### Computed mean nearest-neighbour distance and density for a set of crystals of space group P4/mmm

The following table contains calculated values of mean nearest-neighbour distance and density for 8 crystals of space group P4/mmm. The calculations were carried out in UPET with PET-OMAD-S. No calculation is needed for the mean atomic mass, since it follows from the formula of each crystal.

```
crystal      mean nearest-neighbour distance (Å)  mean atomic mass (u)  density (g/cm³)
TiAgIr2                                    2.717                   135            15.37
Rb2MgZnF6                                  2.204                    37             4.56
Li2IBr                                     2.828                    55             3.99
ZrTaCN                                     2.241                    75            10.89
K2HF                                       2.700                    25             2.05
CaLaSn6                                    3.312                   111             7.07
TaNbAg2                                    2.757                   122            12.08
Li2Mg3As2Te                                2.766                    46             3.77
```

The highest density in the table is found for TiAgIr2 (15.37 g/cm³), and the lowest density for K2HF (2.05 g/cm³). As a rule, crystals with a higher mean atomic mass are seen to have a higher density as well, although there are exceptions. Not all crystals follow the trend, as Li2IBr and Rb2MgZnF6 show. The mean atomic mass is higher for Li2IBr (55 u versus 37 u), but the density of Li2IBr, 3.99 g/cm³, is lower than that of Rb2MgZnF6, 4.56 g/cm³. Although the atoms of Li2IBr are heavier, it is the less dense of the two. This is explained by the room they take up: the volume per atom is 23.0 Å³ for Li2IBr, compared with 13.6 Å³ for Rb2MgZnF6.